## Maximum atomic spin moment and gap between filled and empty levels of point defects in crystals that contain calcium

Calculated values, HSE06 in the unnamed plane-wave code: maximum atomic spin moment and gap between filled and empty levels for 17 point defects in crystals that contain calcium, one row per crystal. Geometries: relaxed earlier with r2SCAN, then kept fixed for these calculations.

<table>
<tr><th>crystal</th><th>crystal structure</th><th>defect</th><th>max. spin moment of an atom (μB)</th><th>gap between filled and empty levels (eV)</th></tr>
<tr><td>CaTiGeO5</td><td>C2/c</td><td>V-doped, cell of 32 atoms</td><td>0.85</td><td>3.289</td></tr>
<tr><td>CaTiO3</td><td>Pnma</td><td>V-doped, cell of 40 atoms</td><td>0.83</td><td>2.538</td></tr>
<tr><td>CaFe2Si4O12</td><td>C2</td><td>N-doped, cell of 38 atoms</td><td>4.08</td><td>2.181</td></tr>
<tr><td>CaV2O5</td><td>Pmmn</td><td>In-doped, cell of 32 atoms</td><td>0.79</td><td>1.860</td></tr>
<tr><td>CaAl2O4</td><td>P2_1/m</td><td>Sc-doped, cell of 28 atoms</td><td>0.64</td><td>1.732</td></tr>
<tr><td>Ca2Nb2O7</td><td>Fd-3m</td><td>Mo-doped, cell of 44 atoms</td><td>0.60</td><td>1.632</td></tr>
<tr><td>CaGa2O4</td><td>spinel</td><td>Ca vacancy, cell of 27 atoms</td><td>0.49</td><td>1.610</td></tr>
<tr><td>Ba2CaMoO6</td><td>I4/m</td><td>Ba vacancy, cell of 29 atoms</td><td>0.71</td><td>1.472</td></tr>
<tr><td>CaFeSeO</td><td>Pnma</td><td>Ca vacancy, cell of 31 atoms</td><td>3.75</td><td>0.741</td></tr>
<tr><td>CaMoO4</td><td>I4_1/a</td><td>V-doped, cell of 48 atoms</td><td>0.25</td><td>0.640</td></tr>
<tr><td>Ca2VO3</td><td>C2/m</td><td>Ca vacancy, cell of 47 atoms</td><td>2.37</td><td>0.562</td></tr>
<tr><td>Ca2SnO4</td><td>Pbam</td><td>Ga-doped, cell of 56 atoms</td><td>0.25</td><td>0.500</td></tr>
<tr><td>Ca2Ga2O5</td><td>Ima2</td><td>Zn-doped, cell of 36 atoms</td><td>0.19</td><td>0.423</td></tr>
<tr><td>CaWO4</td><td>I4_1/a</td><td>Ta-doped, cell of 24 atoms</td><td>0.33</td><td>0.301</td></tr>
<tr><td>CaO2</td><td>C2/c</td><td>Na-doped, cell of 54 atoms</td><td>0.16</td><td>0.265</td></tr>
<tr><td>CaCl2O4</td><td>–</td><td>Ca vacancy, sheet, cell of 27 atoms</td><td>0.08</td><td>0.000</td></tr>
<tr><td>Ba2CaWO6</td><td>I4/m</td><td>K-doped, cell of 30 atoms</td><td>0.09</td><td>0.000</td></tr>
</table>

The maximum atomic spin moment and the gap between filled and empty levels tend to rise together in this table, although a few rows break the pattern. One exception is the Ca vacancy in Ca2VO3: its maximum atomic spin moment is larger than that of Sc-doped CaAl2O4 (2.37 μB against 0.64 μB), yet its gap between filled and empty levels is smaller (0.562 eV against 1.732 eV). The maximum atomic spin moment runs from 0.08 μB for the Ca vacancy in CaCl2O4 up to 4.08 μB for N-doped CaFe2Si4O12.